The table lists the minimum optical phonon frequency and density of 11 crystals of three elements. All values were calculated with PBEsol in the unnamed code.

```
crystal    structure  min. optical phonon at Γ (cm⁻¹)  density (g/cm³)
Li3BiSe3         R3c                            44.60             5.07
Zn5Te2Se3        R3m                            31.41             5.54
Al2CuAg      Heusler                            93.83             6.41
TaNb3Se8        Cmmm                            12.75             6.66
ZrMo3N4         C2/m                           −91.79             8.65
AuSnAs            C2                            40.05             8.94
Cu2AgSn         Cmcm                            25.11             9.58
Hf2Pb3O7      I4/mmm                          −102.84            10.24
Cu2AgRh       P4/mmm                            36.97            10.65
TaWMo3            Cm                           140.41            13.72
Ta2CuRu         P4mm                           136.04            14.49
```

The density ranges from 5.07 g/cm³ for Li3BiSe3 to 14.49 g/cm³ for Ta2CuRu. A clear link between minimum optical phonon frequency and density is not seen here. A mean density of 5.76 g/cm³ is obtained for the 3 crystals that contain selenium. The remaining crystals give 10.34 g/cm³. Negative values in the table stand for imaginary frequencies. Where such a value appears, the structure is not stable in the form given.